Here we give the density of states near the Fermi level and Fermi velocity of 17 crystals of space group R3m. The values come from WC calculations in FLEUR. We did not relax the structures again. They had been relaxed with PBEsol before. The mean atomic mass comes from the formula alone, not from the calculations.

| crystal | mean atomic mass (u) | DOS within 0.2 eV of the Fermi level (states/eV per atom) | mean Fermi velocity (×10⁵ m/s) |
|---|---|---|---|
| AlBiSbAs | 108.2 | 0.52 | 9.668 |
| WMoC | 97.3 | 0.49 | 5.844 |
| HfTiSiN | 67.1 | 0.55 | 4.676 |
| YBiTeSe | 126.1 | 0.52 | 4.540 |
| YSbTeSe | 104.3 | 0.49 | 4.409 |
| TiWN | 81.9 | 0.55 | 4.052 |
| WMoSi | 102.6 | 1.05 | 3.844 |
| WMoGe | 117.5 | 0.58 | 3.432 |
| TiNbC | 50.9 | 0.73 | 3.313 |
| Co2NiCu | 60.0 | 0.87 | 3.292 |
| NiAgPBr | 69.4 | 0.62 | 2.761 |
| TiWC | 81.2 | 0.69 | 2.683 |
| MnFeSO | 39.7 | 0.87 | 2.664 |
| Mn2NiCu | 58.0 | 1.23 | 2.435 |
| TiCrCN | 31.5 | 0.74 | 2.392 |
| HfCrSiC | 67.6 | 0.60 | 2.338 |
| CdFeSO | 54.1 | 0.71 | 1.897 |

As a rule, the mean atomic mass is higher where the Fermi velocity is higher. The rule does not always hold. WMoGe and HfTiSiN are a counterexample. With 4.676 ×10⁵ m/s against 3.432 ×10⁵ m/s, HfTiSiN has the higher Fermi velocity. But its mean atomic mass is lower: 67.1 u, against 117.5 u for WMoGe. Compare TiWC with MnFeSO. Their Fermi velocity is close, 2.683 ×10⁵ m/s and 2.664 ×10⁵ m/s. But the mean atomic mass is 81.2 u for TiWC and 39.7 u for MnFeSO.